## Films with (010) faces: electron affinity, band gap and surface energy

Let's look at 12 films with (010) faces. We use VASP 6.6.1 with PBEsol to calculate their electron affinity, band gap and surface energy, and the table sums them up.

| crystal | crystal structure | film | electron affinity (eV) | band gap (eV) | surface energy (J/m²) |
|---|---|---|---|---|---|
| AlGa2As3(010) | Imm2 | 6.0 Å | 5.05 | 0.19 | 0.72 |
| CsRbSiI5Br(010) | Imm2 | 7.9 Å | 4.96 | 0.68 | 0.08 |
| Ga3InN4(010) | Cm | 4.9 Å | 4.61 | 0.87 | 1.72 |
| Al2Ga2SbAsP2(010) | Cm | 10.0 Å | 4.50 | 0.60 | 0.70 |
| MgZn2CdO4(010) | Cm | 6.6 Å | 4.45 | 1.44 | 0.99 |
| AlAsN2O(010) | Cc | 11.6 Å | 4.22 | 2.18 | 1.56 |
| Ga5AsP4(010) | Cm | 7.8 Å | 4.20 | 1.07 | 0.82 |
| Al2AsP(010) | Pmc2_1 | 20.4 Å | 4.07 | 1.31 | 0.75 |
| Zn3HgS4(010) | Cm | 7.7 Å | 4.06 | 1.98 | 0.35 |
| NaNO2(010) | Imm2 | 5.4 Å | 3.81 | 2.54 | 0.32 |
| Sc3AlInN5(010) | Imm2 | 6.7 Å | 3.16 | 0.86 | 1.12 |
| SbPO4(010) | P2_1/m | 7.3 Å | 3.05 | 3.87 | 0.16 |

When the electron affinity goes up, the band gap mostly goes down. One exception shows up with AlAsN2O(010) and Sc3AlInN5(010): AlAsN2O(010) has the larger electron affinity (4.22 eV against 3.16 eV), and still its band gap is larger, 2.18 eV against 0.86 eV. Group the 4 crystals that contain oxygen together, and their mean band gap comes to 2.51 eV. The rest come to 0.95 eV. If we scan the band gap column, SbPO4(010) comes out on top and AlGa2As3(010) ends up at the bottom.